Elastic constant C33, density and lattice parameter a calculated for crystals of space group I-42m

The table lists the elastic constant C33, density and lattice parameter a of 16 crystals of space group I-42m, calculated with MACE-MPA-0+D3(BJ) in MACE 0.3.16.

\begin{tabular}{lrrr}
\hline
crystal & C33 (GPa) & density (g/cm³) & a (Å) \\
\hline
LiMg2AlSe4 & 64.75 & 3.4 & 5.860 \\
Mg2AlAgSe4 & 63.29 & 4.1 & 5.994 \\
KYSi2O6 & 328.68 & 5.0 & 5.095 \\
LiAlCd2Te4 & 43.03 & 5.0 & 6.460 \\
AgIO4 & 7.98 & 5.0 & 5.128 \\
Li2HgSiTe4 & 36.92 & 5.3 & 6.237 \\
In8As7P & 75.01 & 5.4 & 6.097 \\
AlCd2CuTe4 & 60.19 & 5.5 & 6.277 \\
AlCd2AgTe4 & 48.47 & 5.5 & 6.498 \\
CdAg2SiTe4 & 51.26 & 5.8 & 6.345 \\
Zr2GeSnO8 & 334.54 & 6.3 & 5.039 \\
Ag2HgSiTe4 & 48.21 & 6.4 & 6.362 \\
Cu2HgSiTe4 & 68.34 & 6.5 & 6.131 \\
Au2HgSiTe4 & 51.45 & 7.7 & 6.367 \\
Hf2TiNbO8 & 370.58 & 8.1 & 5.001 \\
Hf2TiSnO8 & 312.85 & 8.3 & 5.024 \\
\hline
\end{tabular}

Of the crystals listed, Hf2TiNbO8 has the highest elastic constant C33 (370.58 GPa) and AgIO4 the lowest (7.98 GPa). Crystals with a higher elastic constant C33 mostly have a smaller lattice parameter a. AlCd2CuTe4 does not follow this tendency: its elastic constant C33 is higher than that of AgIO4 (60.19 GPa compared with 7.98 GPa), yet its lattice parameter a is larger (6.277 Å compared with 5.128 Å). The same holds for Au2HgSiTe4 relative to Li2HgSiTe4: the elastic constant C33 is higher for Au2HgSiTe4 (51.45 GPa vs. 36.92 GPa), whereas the lattice parameter a is larger (6.367 Å vs. 6.237 Å). The 5 crystals that contain oxygen have a mean elastic constant C33 of 270.93 GPa. For the others, the mean is 55.54 GPa. Along Cu2HgSiTe4 68.34 GPa, Ag2HgSiTe4 48.21 GPa, Au2HgSiTe4 51.45 GPa, where a single element moves down its group, the elastic constant C33 goes up at some steps and down at others.